The table lists surface energy, electron affinity and ionisation energy for 15 films that contain oxygen. I calculated every value with PBEsol, running Quantum ESPRESSO.

| crystal | crystal structure | film | surface energy (J/m²) | electron affinity (eV) | ionisation energy (eV) |
|---|---|---|---|---|---|
| CsNa3O2(100) | C2/m | 20.1 Å | 0.2 | 1.49 | 2.84 |
| Ba2CuO3(010) | Immm | 8.2 Å | 0.7 | 2.46 | 3.16 |
| HfO2(010) | P2_1/c | 10.4 Å | 2.7 | 1.85 | 3.64 |
| La2O3(11-20) | P-3m1 | 9.8 Å | 1.1 | 1.21 | 3.90 |
| ZrHfO4(001) | P2_1 | 15.6 Å | 2.2 | 1.60 | 4.54 |
| Pb2O3(010) | Cmcm | 5.5 Å | 0.4 | 3.86 | 5.47 |
| Li2GeO3(110) | Cmc2_1 | 4.8 Å | 0.9 | 2.49 | 5.94 |
| GaInO3(10-10) | P6_3/mmc | 8.6 Å | 1.0 | 5.00 | 6.17 |
| TiZnO3(11-20) | R-3 | 10.1 Å | 1.2 | 4.45 | 7.03 |
| YNbO4(010) | C2/c | 16.4 Å | 1.3 | 3.83 | 7.12 |
| TiO2(10-11) | P6_222 | 3.9 Å | 0.6 | 4.76 | 7.47 |
| GeSnO4(100) | Pmn2_1 | 6.1 Å | 1.4 | 6.28 | 7.62 |
| MgSiO3(100) | C2/m | 6.2 Å | 0.2 | 2.84 | 7.76 |
| SnO2(100) | rutile | 7.2 Å | 1.3 | 6.40 | 8.00 |
| SnSiO4(010) | Pc | 5.3 Å | 0.6 | 5.54 | 8.27 |

Broadly speaking, a crystal with a larger electron affinity also has a higher ionisation energy, but the pattern is not strict. GaInO3(10-10) and MgSiO3(100) go the other way. The electron affinity is 5.00 eV for GaInO3(10-10) and 2.84 eV for MgSiO3(100), so larger for GaInO3(10-10), but the ionisation energy of GaInO3(10-10) is lower, 6.17 eV against 7.76 eV.